**A table of band gap, layer spacing and mean nearest-neighbour distance for sheets that contain selenium**

Each row is one of 9 sheets that contain selenium, and the columns give its band gap, layer spacing and mean nearest-neighbour distance as calculated with PBE+D4 using VASP.

```
crystal                      form  band gap (eV)  layer spacing (Å)  mean nearest-neighbour distance (Å)
Sb2Se3                   3 layers          0.174               9.39                               2.8325
Bi2Te2Se                 3 layers          0.388               9.94                               3.0540
Sb2Te2Se                 2 layers          0.368               9.64                               2.9659
Bi2Se3                   3 layers          0.392               9.51                               2.9018
In2TeSe                  2 layers          0.770               8.50                               2.7532
Bi2Se2S   turned 180°, Se over Bi          0.587               9.54                               2.8739
GaInSe3                  2 layers          0.000               9.55                               2.5059
BiSbSe3      parallel, Se over Sb          0.454               9.79                               2.8581
Sb2TeSe2                 3 layers          0.341               9.58                               2.8757
```

The largest band gap in the table belongs to In2TeSe (0.770 eV), the smallest to GaInSe3 (0.000 eV). There is no clear tendency between layer spacing and band gap among these crystals. For Bi2Se3 the layer spacing is 9.51 Å and the band gap 0.392 eV. For GaInSe3 these are 9.55 Å and 0.000 eV: nearly the same layer spacing, clearly different band gap.